Each row is one of 9 crystals of three elements. The columns give the Debye temperature, basal-plane thermal expansion coefficient at 300 K and Grüneisen parameter. These are calculated values (PBEsol, VASP).

```
crystal            elastic Debye temperature (K)  basal-plane thermal expansion coefficient at 300 K (×10⁻⁶/K)  Grüneisen parameter at 300 K
InAlN2 (R3m)                               524.4                                                           4.4                         0.822
NiIrRu2 (P-6m2)                            453.8                                                           6.3                         2.153
MoSiGe (I4mm)                              631.1                                                           6.9                         1.763
KCuTe (P6_3/mmc)                           231.1                                                          10.5                         1.335
CaZn2P2 (P-3m1)                            425.4                                                          10.8                         1.394
BaAuSb (P6_3/mmc)                          198.0                                                          11.9                         1.524
CdPb2Se3 (P-3m1)                           193.2                                                          16.0                         2.118
SnPbTe2 (R-3m)                             205.4                                                          19.8                         2.024
KInTe2 (I4/mcm)                            155.8                                                          32.3                         1.285
```

MoSiGe has the highest Debye temperature in the table, with 631.1 K. KInTe2 has the lowest Debye temperature, with 155.8 K. Crystals with a larger basal-plane thermal expansion coefficient at 300 K tend to have a lower Debye temperature. The trend is not strict. For MoSiGe the basal-plane thermal expansion coefficient at 300 K is 6.9 ×10⁻⁶/K, for InAlN2 it is 4.4 ×10⁻⁶/K. So MoSiGe has the larger basal-plane thermal expansion coefficient at 300 K. But the Debye temperature of MoSiGe (631.1 K) is higher than that of InAlN2 (524.4 K). Group the crystals by whether they contain tellurium. The 3 that do have a mean Debye temperature of 197.4 K. Those that do not have a mean of 404.3 K.